### Minimum direct gaps for a set of crystals that contain oxygen

Using PBE in FLEUR, we obtain the minimum direct gaps of 7 crystals that contain oxygen. The table below lists the results. We use crystal structures that were relaxed beforehand with PBEsol. We take the mean atomic mass directly from the formula rather than from the calculations.

```
crystal             minimum direct gap (eV)  mean atomic mass (u)
LaCuO2 (R-3m)                         2.459                 58.61
Li2NbBiO6 (R3)                        1.671                 41.18
SrMnO3 (I4/mcm)                       0.553                 38.11
RbAlO2 (Fd-3m)                        3.507                 36.11
Ca2TiSnO6 (P4/mmm)                    2.513                 34.27
Al2O3 (C2/m)                          4.951                 20.39
NaLi7O4 (Cm)                          4.339                 11.30
```

The minimum direct gap ranges from 0.553 eV for SrMnO3 to 4.951 eV for Al2O3. On the whole, the minimum direct gap falls as the mean atomic mass rises, with some exceptions. The tendency does not hold for LaCuO2 and SrMnO3. With 58.61 u against 38.11 u, LaCuO2 has the higher mean atomic mass, yet its minimum direct gap is larger: 2.459 eV against 0.553 eV.